Computed formation energy and volume per atom of crystals of space group Cmcm that contain selenium

This table gives the formation energy and volume per atom of 14 crystals of space group Cmcm that contain selenium. The values come from MACE-MPA-0 calculations run in MACE. Unlike the other columns, the mean atomic mass is fixed by the formula.

| crystal | formation energy (eV/atom) | volume per atom (Å³) | mean atomic mass (u) |
|---|---|---|---|
| Cu3Se2S | -0.182 | 19.1 | 63 |
| Ni3Se2S | -0.242 | 17.0 | 61 |
| RbNaSe | -0.927 | 35.4 | 62 |
| CsYHgSe3 | -1.251 | 32.8 | 110 |
| CdSeO4 | -1.031 | 15.3 | 43 |
| Sn2PbSeS2 | -0.457 | 26.8 | 98 |
| CsAuSe | -0.797 | 38.8 | 136 |
| CsLuCdSe3 | -1.351 | 32.0 | 110 |
| Ga2Tl2Te3Se | -0.441 | 31.8 | 126 |
| RbInSe | -0.490 | 33.1 | 93 |
| ScBiSeO2 | -2.008 | 17.4 | 73 |
| SrCuSeO | -1.334 | 20.6 | 62 |
| MgSeO4 | -1.585 | 12.8 | 28 |
| RbAuSe | -0.766 | 34.9 | 120 |

Among these crystals, the volume per atom is largest for CsAuSe (38.8 Å³). It is smallest for MgSeO4 (12.8 Å³). Crystals with a larger volume per atom mostly have a higher mean atomic mass as well. This is a tendency, and exceptions occur. RbNaSe and Ga2Tl2Te3Se form an exception. The volume per atom of RbNaSe is 35.4 Å³, against 31.8 Å³ for Ga2Tl2Te3Se. The mean atomic mass of RbNaSe is 62 u, which is lower than the 126 u of Ga2Tl2Te3Se. The volume per atom is almost equal for RbNaSe (35.4 Å³) and RbAuSe (34.9 Å³). The mean atomic mass is 62 u for RbNaSe and 120 u for RbAuSe. A mean volume per atom of 16.5 Å³ holds for the 4 crystals that contain oxygen. The remaining crystals give a mean of 30.2 Å³. Whether all of these crystals can be produced is not settled by these calculations. Some are known only as computed structures.